### Crystals that contain vanadium and their calculated Debye temperature, longitudinal speed of sound and density of states near the Fermi level

This table contains the Debye temperature, longitudinal speed of sound and density of states near the Fermi level of 9 crystals that contain vanadium. All values were obtained from calculations with PBEsol in GPAW.

```
crystal  structure  elastic Debye temperature (K)  longitudinal speed of sound (km/s)  DOS within 0.2 eV of the Fermi level (states/eV per atom)
VFe      CsCl type                         428.62                               6.415                                                        1.3
V2In        I4/mmm                         453.35                               5.897                                                        0.7
TiVC2        P-4m2                         556.60                               8.082                                                        0.5
VH2       fluorite                         808.49                               8.088                                                        0.5
Nb3VC4       Pm-3m                         821.69                               9.088                                                        0.4
VB2         P6/mmm                        1157.33                              11.055                                                        0.4
TaVC          P3m1                         487.66                               6.145                                                        0.4
Zr3VC4        Cmmm                         751.47                               8.568                                                        0.4
Hf3VC4       Pm-3m                         591.90                               6.694                                                        0.3
```

A tendency can be observed for the Debye temperature to be higher in crystals whose longitudinal speed of sound is higher, though not without exceptions. Compared with V2In, VFe has the higher longitudinal speed of sound (6.415 km/s against 5.897 km/s) and nevertheless the lower Debye temperature (428.62 K against 453.35 K), contrary to the tendency. The Debye temperature ranges from 428.62 K for VFe to 1157.33 K for VB2.